The 15 crystals that contain selenium considered here were each calculated with PBEsol, using SIESTA, and their density, density of states near the Fermi level and volume per atom are collected in the table.

| crystal | density (g/cm³) | DOS within 0.2 eV of the Fermi level (states/eV per atom) | volume per atom (Å³) |
|---|---|---|---|
| Au4TeSe5 (I4/m) | 10.173 | 0.420 | 21.39 |
| PtTeSe (P3m1) | 9.911 | 0.350 | 22.43 |
| Mo4Se3 (R-3m) | 8.564 | 0.590 | 17.19 |
| Ag4TeSe5 (I4/m) | 7.323 | 0.501 | 21.63 |
| Cd3Te2Se (P-6m2) | 7.285 | 0.287 | 25.51 |
| Cd3Te2Se (Immm) | 7.254 | 0.301 | 25.62 |
| Cd2TeSe (P4/nmm) | 7.125 | 0.327 | 25.13 |
| CdSe (rock salt) | 7.057 | 0.304 | 22.52 |
| Cu4TeSe5 (I4/m) | 6.887 | 0.519 | 18.73 |
| LaCoSeO2 (Pmm2) | 6.613 | 0.637 | 15.51 |
| V2SeS (P-6m2) | 6.222 | 0.943 | 14.21 |
| Li2TaNbSe6 (P4/m) | 5.535 | 0.255 | 22.85 |
| MgSnSe2 (P4/mmm) | 5.163 | 0.079 | 24.20 |
| TiSe2 (P4_2/mnm) | 5.094 | 0.219 | 22.36 |
| Mg3SnTe2Se2 (Pmmm) | 4.973 | 0.066 | 25.24 |

V2SeS shows the highest density of states near the Fermi level in the set, 0.943 states/eV per atom, while the lowest density of states near the Fermi level, 0.066 states/eV per atom, is found for Mg3SnTe2Se2. The data suggest an inverse tendency: where the volume per atom is larger, the density of states near the Fermi level is usually lower. Cd2TeSe and TiSe2 go against this tendency. Cd2TeSe has the larger volume per atom of the two (25.13 Å³ against 22.36 Å³). Yet its density of states near the Fermi level is higher: 0.327 states/eV per atom against 0.219 states/eV per atom. In the sequence Cu4TeSe5 0.519 states/eV per atom, Ag4TeSe5 0.501 states/eV per atom, Au4TeSe5 0.420 states/eV per atom, only one element changes, descending one group of the periodic table, and each step lowers the density of states near the Fermi level.